We calculate the substitution energy and distance to the site's neighbours of 11 point defects in crystals that contain nitrogen with MACE-MPA-0, running MACE 0.3.16, and collect the results in this table.

```
crystal   crystal structure                                                               defect  substitution energy (eV)  mean distance to neighbours (Å)
Ge3N4                 I-43d                                           Hf-doped, cell of 28 atoms                    -3.024                           2.0397
Sc3InN4              I4/mmm                                           Al-doped, cell of 32 atoms                    -2.414                           2.1721
NbN               NiAs type                                           Hf-doped, cell of 36 atoms                    -1.311                           2.2214
HfN               rock salt                                           Sc-doped, cell of 32 atoms                    -0.720                           2.2599
SiGe5N8                R-3m                                            B-doped, cell of 28 atoms                     0.714                           1.7450
TaN                 WC type  W-doped, −2.4% biaxial strain in the (0001) plane, cell of 36 atoms                     1.269                           2.1942
Ta2NbN3                Amm2                                            C-doped, cell of 30 atoms                     1.897                           2.2334
ZrTaCN               P4/mmm                                            S-doped, cell of 32 atoms                     1.981                           2.4158
YScIn2N4               Pmmm                                           Mg-doped, cell of 32 atoms                     2.066                           2.3524
Si3Sn3N8                P-6                                            C-doped, cell of 28 atoms                     2.655                           1.8095
BN                 wurtzite                                           Ge-doped, cell of 36 atoms                     7.169                           1.7627
```

S-doped ZrTaCN has the largest distance to the site's neighbours in the table, at 2.4158 Å, and B-doped SiGe5N8 has the smallest, at 1.7450 Å. We see no clear link between the distance to the site's neighbours and the substitution energy across this table. With distances to the site's neighbours of 1.7450 Å and 1.7627 Å, B-doped SiGe5N8 and Ge-doped BN are almost alike in this respect. Their substitution energies, 0.714 eV and 7.169 eV, are not. Neutral defects only: the energies count atoms as exchanged with the pure elements.